Crystals that contain antimony: net spin moments per atom

Calculations with PBE in VASP 6.6.1 gave the net spin moments per atom of 13 crystals that contain antimony, which are listed here. Structural relaxation preceded these calculations and was carried out with PBEsol. Unlike the other columns, the mean atomic mass follows directly from the formula.

```
crystal	mean atomic mass (u)	net moment per atom (μB)
BaMnSb2 (I4/mmm)	108.9	0.00
ZnFe2HgSb4 (P-3m1)	108.1	0.28
Mn2NiPtSb2 (P-62m)	101.2	1.19
FeCoSb4 (P2/m)	100.3	0.06
CrCoSb4 (P2/m)	99.7	0.32
ZnFeSb2 (P-3m1)	91.2	0.26
Mn2NiPdSb2 (P-62m)	86.4	1.18
MnCuSb (I-4m2)	80.1	0.00
Cr6Sb5P (R32)	79.3	1.17
FeSbTeC (Pmn2_1)	79.3	0.00
MnNiSb (half-Heusler)	78.5	1.33
Ba2VSbO6 (Pm)	54.3	0.07
VNiSbO6 (Cc)	36.4	0.22
```

No consistent relation between the mean atomic mass and the net spin moment per atom is apparent here.

The results do not indicate which of these crystals can actually be made. Some of them have so far only been proposed on paper.